# Mean nearest-neighbour distance, band gap and density of crystals that contain potassium

For 6 crystals that contain potassium, we calculated the mean nearest-neighbour distance, band gap and density with revPBE, using VASP. The results are collected in the table below.

| crystal | mean nearest-neighbour distance (Å) | band gap (eV) | density (g/cm³) |
|---|---|---|---|
| KZnP (P6_3/mmc) | 2.7763 | 0.83 | 2.89 |
| KLaHf2O6 (Amm2) | 2.1994 | 3.57 | 7.29 |
| KNbO3 (cubic perovskite) | 2.1918 | 1.50 | 4.51 |
| KHf2BiO6 (Amm2) | 2.1554 | 3.48 | 7.93 |
| KYHf2O6 (Amm2) | 2.1528 | 4.06 | 6.75 |
| KScHf2O6 (Amm2) | 2.1029 | 3.41 | 6.25 |

As a rule, though not without exceptions, the crystals with the higher densities also show the larger band gaps. KHf2BiO6 runs against this trend. Its density is higher than that of KYHf2O6 (7.93 g/cm³ against 6.75 g/cm³), yet its band gap is smaller (3.48 eV against 4.06 eV). In the series KScHf2O6 3.41 eV, KYHf2O6 4.06 eV, KLaHf2O6 3.57 eV, only one element changes, moving down a group of the periodic table, but the band gap does not change in one direction throughout.